Band gaps in crystals of space group P1 from calculations

This table lists the band gaps of 8 crystals of space group P1. The values were calculated with B3LYP in VASP. A relaxation with PBEsol was done first. The calculations here use the resulting structures. Unlike the other values, the mean atomic mass is not a result of the calculations. It is taken from the formula. Some of these crystals exist only on paper. Calculations like ours cannot show whether all of them can be made.

```json
[
  {"crystal": "In10SbAs6P3", "mean atomic mass (u)": 91, "band gap (eV)": 1.04},
  {"crystal": "ZnCd3HgTe5", "mean atomic mass (u)": 124, "band gap (eV)": 1.57},
  {"crystal": "WMo3O12", "mean atomic mass (u)": 41, "band gap (eV)": 3.16},
  {"crystal": "HfSi4GeN8", "mean atomic mass (u)": 34, "band gap (eV)": 4.28},
  {"crystal": "SiGeSnO6", "mean atomic mass (u)": 35, "band gap (eV)": 5.05},
  {"crystal": "MgZn3Si4N8", "mean atomic mass (u)": 28, "band gap (eV)": 5.45},
  {"crystal": "Mg3ZnSi4N8", "mean atomic mass (u)": 23, "band gap (eV)": 5.73},
  {"crystal": "Li4H4SeSO10", "mean atomic mass (u)": 15, "band gap (eV)": 6.57}
]
```

When the band gap is larger, the mean atomic mass is usually lower. One exception can be seen when ZnCd3HgTe5 is compared with In10SbAs6P3. ZnCd3HgTe5 has the larger band gap, 1.57 eV against 1.04 eV. But its mean atomic mass is higher, 124 u against 91 u.